We report the minimum direct gap and volume per atom of 6 crystals of space group Cmm2 that contain oxygen, calculated at the SCAN level with VASP.

```json
[
  {"crystal": "Mg2TaSb3O12", "minimum direct gap (eV)": 2.6, "volume per atom (Å³)": 11.21},
  {"crystal": "Nb2MoO8", "minimum direct gap (eV)": 2.1, "volume per atom (Å³)": 14.15},
  {"crystal": "Ta2MoO8", "minimum direct gap (eV)": 1.9, "volume per atom (Å³)": 13.78},
  {"crystal": "Mg2Sb3AsO12", "minimum direct gap (eV)": 1.7, "volume per atom (Å³)": 10.69},
  {"crystal": "V2MoO8", "minimum direct gap (eV)": 1.5, "volume per atom (Å³)": 12.87},
  {"crystal": "Mg2BiSb3O12", "minimum direct gap (eV)": 1.0, "volume per atom (Å³)": 11.51}
]
```

Values of the volume per atom range from 10.69 Å³ for Mg2Sb3AsO12 to 14.15 Å³ for Nb2MoO8. For the crystals listed, knowledge of the volume per atom gives little indication of the minimum direct gap. Among the 3 crystals that contain molybdenum, the mean volume per atom is 13.60 Å³. The remaining crystals have a mean of 11.14 Å³. The volume per atom varies non-monotonically through V2MoO8 12.87 Å³, Nb2MoO8 14.15 Å³, Ta2MoO8 13.78 Å³, a sequence in which only one element changes, down a single group.